**Computed volume per atom, Poisson's ratio and minimum optical phonon frequency of crystals of space group R3m**

Using VASP at the PBE+D3(BJ) level, we obtain the volume per atom, Poisson's ratio and minimum optical phonon frequency of 9 crystals of space group R3m, listed in the table.

| crystal | volume per atom (Å³) | Poisson's ratio | min. optical phonon at Γ (cm⁻¹) |
|---|---|---|---|
| Ga3P3H2 | 17.244 | 0.17 | 58.33 |
| SbAsSe3 | 24.194 | 0.23 | 57.32 |
| ScAsTeSe2 | 23.990 | 0.22 | 55.55 |
| Sb2Te2S | 28.440 | 0.25 | 52.01 |
| InBiTeSe2 | 28.348 | 0.33 | 44.08 |
| BiAsTe2S | 27.355 | 0.23 | 43.11 |
| Mg2AsI | 30.642 | 0.33 | 40.49 |
| Bi2TeSeS | 28.959 | 0.24 | 40.08 |
| BiPTe2S | 26.032 | 0.25 | 25.89 |

Among the crystals, Ga3P3H2 reaches the highest minimum optical phonon frequency with 58.33 cm⁻¹, while BiPTe2S shows the lowest minimum optical phonon frequency with 25.89 cm⁻¹. Crystals with a higher minimum optical phonon frequency mostly have a smaller volume per atom. A comparison of Sb2Te2S and BiPTe2S runs against this tendency. Sb2Te2S has the higher minimum optical phonon frequency of the two (52.01 cm⁻¹ against 25.89 cm⁻¹), while its volume per atom (28.440 Å³) is larger than that of BiPTe2S (26.032 Å³). The mean minimum optical phonon frequency is 38.29 cm⁻¹ among the 4 crystals that contain bismuth and 52.74 cm⁻¹ among the others. The minimum optical phonon frequency barely separates Ga3P3H2 (58.33 cm⁻¹) from SbAsSe3 (57.32 cm⁻¹), while the volume per atom does: 17.244 Å³ against 24.194 Å³.